## The distance to the site's neighbours and change in volume per atom of point defects in crystals that contain copper

This table holds calculated values, not measured ones: the distance to the site's neighbours and change in volume per atom of 16 point defects in crystals that contain copper, obtained with SevenNet-l3i5 in SevenNet.

```
crystal       crystal structure                                           defect  mean distance to neighbours (Å)  change in volume (%)
YMgCu                     P-62m                                         11.1% Lu                             3.14                −0.597
SrCu5                    P6/mmm                                         16.7% Zr                             3.10                −2.507
Al7Co2Cu2Ru4                 Cm                                           25% Mo                             2.82                 2.089
CuAg                     P4/nmm                                         6.25% Cd                             2.80                 2.075
AlCu                  NiAs type                                         12.5% Au                             2.73                 3.432
Al8Cu3Ru                   C222                       Li-doped, cell of 36 atoms                             2.62                 0.770
Ta4Co6CuRh                   Cm                                         16.7% Fe                             2.62                 0.522
Cu                          fcc                       Nb-doped, cell of 27 atoms                             2.60                 2.159
NiCu8Pt3                   Pmmm                                         6.25% Co                             2.59                −0.468
CuAsS                      Pnma                       Ag-doped, cell of 24 atoms                             2.54                 2.592
CuSe2                      Pa-3                                          12.5% S                             2.41                −2.300
Cr4FeCuS8                 F-43m                                          6.25% P                             2.36                −0.770
CoCu2SnS4                 I-42m                       Fe-doped, cell of 32 atoms                             2.30                 0.408
CrCuS2                      R3m                       Ni-doped, cell of 28 atoms                             2.25                −0.815
CuO                    P4_2/mmc  12.5% Cl, +1% biaxial strain in the (001) plane                             2.11                 4.006
LaYCuAuO4                 P-6m2                       Ag-doped, cell of 48 atoms                             2.04                 0.662
```

Of all the crystals here, YMgCu with 11.1% Lu has the largest distance to the site's neighbours (3.14 Å), while Ag-doped LaYCuAuO4 has the smallest (2.04 Å). Knowing the change in volume per atom of a crystal in this table tells me little about its distance to the site's neighbours.